Calculations with HSE06 in VASP provided the electron affinity, ionisation energy and minimum direct gap for the 14 films with (010) faces in the following table. Geometries come from an earlier relaxation with PBE.

| crystal | crystal structure | film | electron affinity (eV) | ionisation energy (eV) | minimum direct gap (eV) |
|---|---|---|---|---|---|
| Pb6SeS5(010) | C2/m | 19.2 Å | 3.9 | 4.7 | 0.781 |
| SrCO3(010) | Pnma | 10.3 Å | 2.1 | 7.3 | 5.203 |
| LaBO3(010) | P2_1/m | 10.3 Å | 2.0 | 7.5 | 5.492 |
| CuSbSe2(010) | Pnma | 10.1 Å | 4.4 | 5.6 | 1.602 |
| HfTiO4(010) | P2_1/m | 7.3 Å | 3.4 | 8.5 | 5.130 |
| SiGe2C3(010) | Cm | 6.4 Å | 4.3 | 5.0 | 1.060 |
| Al2Ga2InAs5(010) | Cm | 8.2 Å | 3.8 | 5.6 | 1.779 |
| Ge2SnTe3(010) | Cm | 6.5 Å | 4.2 | 5.1 | 1.083 |
| Mg2ZnCdO4(010) | Cm | 6.7 Å | 3.6 | 6.8 | 3.220 |
| Cd3TeSeS(010) | Cm | 8.8 Å | 3.9 | 6.2 | 2.305 |
| KScBr4(010) | Cmmm | 10.6 Å | 3.7 | 7.6 | 3.908 |
| Na2S(010) | Pnma | 8.6 Å | 1.9 | 4.6 | 2.765 |
| KCdCl3(010) | Pnma | 6.1 Å | 3.2 | 8.1 | 4.938 |
| Si2TeC2O7(010) | – | 8 Å, Te at the surface | 3.3 | 5.9 | 2.835 |

For electron affinity, the extremes are CuSbSe2(010) with 4.4 eV and Na2S(010) with 1.9 eV. On the whole, the electron affinity runs against the minimum direct gap, with a larger minimum direct gap usually accompanied by a smaller electron affinity. Compared with Na2S(010), HfTiO4(010) has the larger minimum direct gap (5.130 eV against 2.765 eV), but its electron affinity, 3.4 eV, is larger than the 1.9 eV of Na2S(010). CuSbSe2(010) and Pb6SeS5(010) also depart from the tendency. The minimum direct gap of CuSbSe2(010) is larger (1.602 eV versus 0.781 eV), but its electron affinity of 4.4 eV is larger than the 3.9 eV of Pb6SeS5(010). A mean electron affinity of 4.1 eV holds for the 3 crystals that contain selenium, against 3.2 eV for all others. Although the minimum direct gap of SrCO3(010) (5.203 eV) is close to that of HfTiO4(010) (5.130 eV), their electron affinity differs clearly, at 2.1 eV and 3.4 eV.